## Density and volume per atom of crystals of space group R-3m

Using SCAN in VASP 6.6.1, we calculated the density and volume per atom of 10 crystals of space group R-3m, and the results are listed below. The column for mean atomic mass is taken from the formula of each crystal, not from the calculations.

```
crystal	density (g/cm³)	volume per atom (Å³)	mean atomic mass (u)
InBiTe2	7.264	33.1	144.8
Zr2TiNb2N5	7.363	11.0	48.6
MgTiN2	4.279	9.7	25.0
W4Mo	17.813	15.5	166.3
MgZrN2	5.228	11.4	35.9
Ag	10.503	17.1	107.9
Bi	9.848	35.2	209.0
Pb8TeSeS6	7.755	27.5	128.5
MgHfN2	8.695	11.0	57.7
Ge2TeSe	6.058	24.1	88.0
```

The table spans volume per atom values from 9.7 Å³ for MgTiN2 up to 35.2 Å³ for Bi. In most cases, the crystals with a higher mean atomic mass also show a larger volume per atom. Counterexample: W4Mo, mean atomic mass 166.3 u, volume per atom 15.5 Å³, against Pb8TeSeS6, mean atomic mass 128.5 u, volume per atom 27.5 Å³. The mean atomic mass is higher for W4Mo, the volume per atom smaller. Consider the series MgTiN2 9.7 Å³, MgZrN2 11.4 Å³, MgHfN2 11.0 Å³, where one element moves down its group. The volume per atom changes direction along the way. Splitting the table, the 4 entries that contain nitrogen come out at a mean volume per atom of 10.8 Å³, compared with 25.4 Å³ for the remainder.